### Crystals of space group P3m1: lattice parameter a, shear modulus and maximum zone-centre phonon frequency without LO shift

Here we look at 16 crystals of space group P3m1. Their lattice parameter a, shear modulus and maximum zone-centre phonon frequency without LO shift were calculated in UPET 0.3.1 with PET-OMAD-S+D3(BJ), and the table below shows the results.

| crystal | a (Å) | shear modulus (GPa) | max. phonon at Γ, no LO shift (cm⁻¹) |
|---|---|---|---|
| Cd6TeSe3S2 | 4.237 | 14 | 295.1 |
| ZnHgS2 | 3.895 | 21 | 340.3 |
| ZnCdSe2 | 4.075 | 19 | 219.6 |
| Y2Al3GaN6 | 3.078 | 125 | 715.8 |
| Ga6As5P | 3.921 | 39 | 361.4 |
| MgZn2SeS2 | 3.875 | 23 | 370.7 |
| ZnSiN2 | 3.025 | 95 | 1017.0 |
| MgZnHgS3 | 3.933 | 19 | 377.7 |
| ScGa5N6 | 3.206 | 77 | 727.4 |
| Al3AsPN | 3.610 | 37 | 679.9 |
| MgZn5Te3S3 | 4.037 | 24 | 374.2 |
| W2Mo2TeS7 | 3.151 | 50 | 459.3 |
| In2AsP | 4.179 | 27 | 310.2 |
| GaInSb2 | 4.389 | 22 | 212.3 |
| AlGaInN3 | 3.237 | 80 | 796.6 |
| Si5SnC6 | 3.137 | 148 | 921.5 |

On the whole, the lattice parameter a falls as the maximum zone-centre phonon frequency without LO shift rises: where the maximum zone-centre phonon frequency without LO shift is higher, the lattice parameter a is usually smaller. Contrary to this tendency, MgZn5Te3S3 has a higher maximum zone-centre phonon frequency without LO shift than ZnHgS2 (374.2 cm⁻¹ against 340.3 cm⁻¹), while its lattice parameter a is larger (4.037 Å against 3.895 Å). Grouping the crystals gives the following means for the maximum zone-centre phonon frequency without LO shift: 787.3 cm⁻¹ for the 5 that contain nitrogen, and 385.7 cm⁻¹ for the remainder. The maximum zone-centre phonon frequency without LO shift ranges from 212.3 cm⁻¹ for GaInSb2 up to 1017.0 cm⁻¹ for ZnSiN2.